### Results for crystals of space group P2_1: mean nearest-neighbour distance and density

The table lists the mean nearest-neighbour distance and density of 9 crystals of space group P2_1, calculated with PET-OMat-S in UPET. Mean atomic masses are taken from the formulas, while all other values are calculated. Whether each of these crystals can be made is not shown by calculations of this kind. Some of them exist only on paper.

| crystal | mean atomic mass (u) | mean nearest-neighbour distance (Å) | density (g/cm³) |
|---|---|---|---|
| PdPtSiGe | 101 | 2.49 | 10.112 |
| Pd2Sb2PCl | 87 | 2.54 | 6.870 |
| Pt2Sb2PCl | 117 | 2.54 | 9.123 |
| Fe2SbAsS2 | 62 | 2.28 | 6.614 |
| AlGaInN3 | 42 | 1.96 | 5.575 |
| FeWSn2 | 119 | 2.68 | 10.902 |
| Ni2Sb2PCl | 71 | 2.39 | 6.465 |
| GaRu2P | 76 | 2.35 | 9.013 |
| Ir2SiGe | 121 | 2.50 | 14.066 |

As a tendency, the mean atomic mass grows with the mean nearest-neighbour distance across these crystals. Pd2Sb2PCl has a larger mean nearest-neighbour distance than Ir2SiGe (2.54 Å against 2.50 Å), yet its mean atomic mass is lower: 87 u against 121 u. Of all entries, FeWSn2 has the largest mean nearest-neighbour distance, 2.68 Å, and AlGaInN3 the smallest, 1.96 Å.